**Computed effective electron mass, band gap and effective hole mass of selected crystals that contain yttrium**

Below are the effective electron mass, band gap and effective hole mass of 16 crystals that contain yttrium. They were calculated, not measured. The method was mBJ, and the program was VASP 6.6.1. The calculations used structures relaxed earlier with PBEsol.

| crystal | electron mass (mₑ) | band gap (eV) | hole mass (mₑ) |
|---|---|---|---|
| Y2TeSe2 (I-4m2) | 0.3 | 0.9 | 1.15 |
| YSc4AlN6 (Pm) | 0.4 | 1.1 | 0.44 |
| YSc2AlN4 (I4/mmm) | 0.4 | 1.3 | 0.45 |
| Y6ScInN8 (C2/m) | 0.4 | 1.4 | 0.71 |
| YSc2GaN4 (I4/mmm) | 0.4 | 1.5 | 0.49 |
| YScAl2N4 (P2/m) | 0.4 | 1.6 | 0.56 |
| YScGaN3 (Imm2) | 0.5 | 1.9 | 0.59 |
| YNbO4 (Cmmm) | 1.0 | 3.2 | 2.72 |
| KYSO (P2/m) | 0.7 | 3.5 | 0.78 |
| LaY3Al4O12 (Im-3m) | 1.1 | 4.2 | 0.89 |
| YScIn2O6 (R3) | 0.5 | 4.7 | 1.85 |
| LuYTa2O8 (P2) | 2.4 | 5.3 | 2.27 |
| YTaO4 (I4_1/amd) | 1.2 | 5.8 | 2.46 |
| LuYO3 (P3m1) | 1.1 | 6.0 | 1.07 |
| YClO (P4/nmm) | 1.1 | 6.2 | 1.26 |
| YOF (R-3m) | 1.4 | 6.6 | 2.89 |

The band gap ranges from 0.9 eV for Y2TeSe2 to 6.6 eV for YOF. In most pairs of crystals, the one with the larger effective electron mass also has the larger band gap.

LuYTa2O8 and YClO go against this tendency. LuYTa2O8 has the larger effective electron mass, 2.4 mₑ against 1.1 mₑ. Yet its band gap is smaller, 5.3 eV against 6.2 eV. The mean band gap is 5.1 eV for the 9 crystals that contain oxygen. For the rest it is 1.4 eV.